The following table holds results for 13 crystals that contain aluminium, namely their formation energy and minimum direct gap. These were computed with LDA in GPAW. The mean atomic mass is taken from the formula of each crystal and does not come from the calculations.

```
crystal             formation energy (eV/atom)  minimum direct gap (eV)  mean atomic mass (u)
AlIn2Sb3 (I-4m2)                         −0.11                     0.30                103.65
AlBAsN (P3m1)                            −0.70                     0.51                 31.68
ZnAlCuSe3 (Cm)                           −0.63                     0.64                 65.47
Al4SbAs3 (Amm2)                          −0.36                     0.74                 56.81
Al2BAs2P (I-4m2)                         −0.21                     0.93                 40.93
Al3As2P (I-4m2)                          −0.51                     1.70                 43.63
AlIn3O6 (R3)                             −2.23                     2.01                 46.74
Al2CdSe4 (I-4)                           −0.78                     2.03                 68.89
AlGaCu2O4 (P-3m1)                        −1.95                     2.22                 35.97
Al2CdS4 (I-4)                            −1.07                     2.86                 42.09
LaScAlInO6 (R3)                          −3.21                     3.03                 42.17
TaAlSiGeO8 (I-4m2)                       −2.80                     4.07                 36.39
Al3GaO6 (R3)                             −3.09                     4.99                 24.67
```

Of the crystals in the table, Al3GaO6 has the largest minimum direct gap, at 4.99 eV, and AlIn2Sb3 has the smallest, at 0.30 eV. Across most of the table, the crystals with a larger minimum direct gap are the ones with a lower formation energy. This does not hold for Al2BAs2P and AlBAsN. Although Al2BAs2P has the larger minimum direct gap of the two (0.93 eV against 0.51 eV), its formation energy is higher, at −0.21 eV/atom against −0.70 eV/atom.